### Survey of minimum optical phonon frequency, density, mean nearest-neighbour distance and maximum zone-centre phonon frequency without LO shift across crystals that contain strontium

This table gives the minimum optical phonon frequency, density, mean nearest-neighbour distance and maximum zone-centre phonon frequency without LO shift of 14 crystals that contain strontium. The values are results of calculations with PET-OMat-S in UPET.

```
crystal,min. optical phonon at Γ (cm⁻¹),density (g/cm³),mean nearest-neighbour distance (Å),"max. phonon at Γ, no LO shift (cm⁻¹)"
SrPt2BiP (I4mm),-83,10.50,2.6817,224.2
SrRh2 (cubic Laves),67,8.34,2.9021,200.3
SrPd2As2 (P4/mmm),93,7.28,2.7386,199.6
Sr2PdIrO6 (I4/m),-84,7.11,2.1098,635.9
SrHfSb2Se2 (P4mm),-37,7.03,2.8936,174.7
SrCaTaRuO6 (F-43m),-158,6.63,2.1522,844.4
SrCaFePbO6 (F-43m),-205,6.01,2.1439,616.7
SrZrPd2P2 (R3m),28,5.89,2.6123,247.4
Sr2LaFeO6 (R-3),66,5.38,2.0873,551.8
Sr2ZrNbO6 (P4/mmm),-125,5.35,2.2260,750.1
Sr2HgP2 (Ibam),40,5.21,2.8696,254.7
SrAg2SnS4 (C2/m),46,5.10,2.6841,252.5
SrAl2In2 (Imm2),27,4.74,2.9102,285.8
Sr2CaMoO6 (Fm-3m),-171,4.69,2.1587,805.0
```

Of all entries, SrPd2As2 has the highest minimum optical phonon frequency (93 cm⁻¹). At the other end stands SrCaFePbO6, with -205 cm⁻¹. An inverse trend is visible. Crystals with a higher minimum optical phonon frequency mostly show a lower maximum zone-centre phonon frequency without LO shift.

Not every pair follows this. Sr2LaFeO6 has a minimum optical phonon frequency of 66 cm⁻¹, and SrPt2BiP one of -83 cm⁻¹. The maximum zone-centre phonon frequency without LO shift of Sr2LaFeO6 is higher, however, at 551.8 cm⁻¹ compared with 224.2 cm⁻¹. The 3 crystals that contain calcium have a mean minimum optical phonon frequency of -178 cm⁻¹. For the others, the mean is 3 cm⁻¹. Compare SrPt2BiP and Sr2PdIrO6. Their minimum optical phonon frequency is nearly the same, -83 cm⁻¹ and -84 cm⁻¹. Their maximum zone-centre phonon frequency without LO shift, however, differs clearly: 224.2 cm⁻¹ and 635.9 cm⁻¹. A negative entry among the phonon frequencies marks an imaginary frequency. Its presence indicates that the structure, as given, is not stable.